Electron affinity, band gap and ionisation energy for a set of films with (010) faces that contain oxygen

We report the electron affinity, band gap and ionisation energy of 9 films with (010) faces that contain oxygen, calculated at the HSE06@PBE level with GPAW 26.7.0. Geometry relaxation had been carried out with PBEsol before these calculations.

| crystal | crystal structure | film | electron affinity (eV) | band gap (eV) | ionisation energy (eV) |
|---|---|---|---|---|---|
| MgZnO2(010) | Pmmn | 8.5 Å | 2.6 | 4.0 | 6.6 |
| Ta2O5(010) | Cmmm | 6.5 Å | 3.0 | 3.8 | 6.8 |
| Li4SiGeO6(010) | Cm | 4.7 Å | 1.5 | 5.8 | 7.2 |
| MgZn3O4(010) | Cm | 4.9 Å | 3.6 | 3.6 | 7.3 |
| TaNbO5(010) | P2_1/m | 3.8 Å | 3.3 | 4.7 | 7.9 |
| ZrHfO4(010) | – | 10 Å, O at the surface | 3.0 | 5.2 | 8.2 |
| TaInO4(010) | P2/c | 11.6 Å | 3.5 | 4.8 | 8.3 |
| SnSiO4(010) | Cmmm | 6.4 Å | 5.5 | 3.3 | 8.9 |
| GeSnO4(010) | Cmmm | 6.6 Å | 6.2 | 2.8 | 9.0 |

A higher ionisation energy mostly goes with a larger electron affinity, though not in every case. For ZrHfO4(010) and MgZn3O4(010), the trend is reversed: 8.2 eV against 7.3 eV in ionisation energy, but 3.0 eV against 3.6 eV in electron affinity, so the electron affinity of ZrHfO4(010) is smaller.